### Mean nearest-neighbour distance and formation energy of crystals of two elements

With PBEsol in VASP, the mean nearest-neighbour distance and formation energy were calculated for 10 crystals of two elements. The results are listed in the table. No calculation gives the mean atomic mass. It is read from the formula.

| crystal | structure | mean nearest-neighbour distance (Å) | formation energy (eV/atom) | mean atomic mass (u) |
|---|---|---|---|---|
| AuSn | CsCl type | 3.0163 | -0.0547 | 158 |
| TaMo2 | CdI2 type | 2.7350 | -0.1132 | 124 |
| LuSe | wurtzite | 2.6773 | -1.1465 | 127 |
| TaCr2 | P6_3/mmc | 2.5343 | -0.1048 | 95 |
| Ni3Sn | Pmmn | 2.5234 | -0.2294 | 74 |
| Si5Ge3 | Amm2 | 2.3728 | 0.0095 | 45 |
| Si4Ge | C2 | 2.3613 | 0.0052 | 37 |
| TiS | wurtzite | 2.3154 | -1.0665 | 40 |
| PtS | P4_2/m | 2.3107 | -0.4437 | 114 |
| Sc2O3 | Fdd2 | 2.0614 | -3.5226 | 28 |

Of all entries, the mean nearest-neighbour distance of AuSn is largest (3.0163 Å). That of Sc2O3 is smallest (2.0614 Å). A tendency is seen between mean atomic mass and mean nearest-neighbour distance. Where the mean atomic mass is higher, the mean nearest-neighbour distance is mostly larger too. One exception is PtS compared with Si5Ge3: PtS has the higher mean atomic mass of the two (114 u against 45 u), yet its mean nearest-neighbour distance is smaller (2.3107 Å against 2.3728 Å).